Calculated densities of states near the Fermi level of crystals that contain palladium

Calculations with WC in SIESTA 5.4.2 were carried out for 10 crystals that contain palladium. The table gives the resulting densities of states near the Fermi level. The geometries were taken from an earlier relaxation carried out with PBEsol. Mean atomic masses are included for reference. They follow from the formula and are not outputs of the calculations.

| crystal | mean atomic mass (u) | DOS within 0.2 eV of the Fermi level (states/eV per atom) |
|---|---|---|
| NiPdSi2 (Pmn2_1) | 55 | 0.29 |
| NiPdSi2 (P2_1/m) | 55 | 0.32 |
| Ni3Pd3Si2Ge (P-6) | 69 | 0.25 |
| Ni2Pd (CdI2 type) | 75 | 1.66 |
| Pd2SiGe (Pmc2_1) | 78 | 0.27 |
| Pd4SiGe (P-6m2) | 88 | 0.47 |
| SrPd2Ge2 (I4/mmm) | 89 | 0.55 |
| CuPd3 (Cmmm) | 96 | 1.10 |
| CoPd6Pt (R-3m) | 112 | 1.40 |
| PdPt3 (R-3m) | 173 | 1.80 |

The highest density of states near the Fermi level in the table belongs to PdPt3 (1.80 states/eV per atom), the lowest to Ni3Pd3Si2Ge (0.25 states/eV per atom). As a rule, the crystals whose mean atomic mass is higher are also those whose density of states near the Fermi level is higher. The tendency is not without exceptions. Not every pair follows the trend, however. SrPd2Ge2 has a higher mean atomic mass than Ni2Pd, with 89 u compared with 75 u, but its density of states near the Fermi level of 0.55 states/eV per atom is lower than the 1.66 states/eV per atom of Ni2Pd. Averaged over the 5 crystals that contain silicon, the density of states near the Fermi level is 0.32 states/eV per atom. For the others, the average is 1.30 states/eV per atom.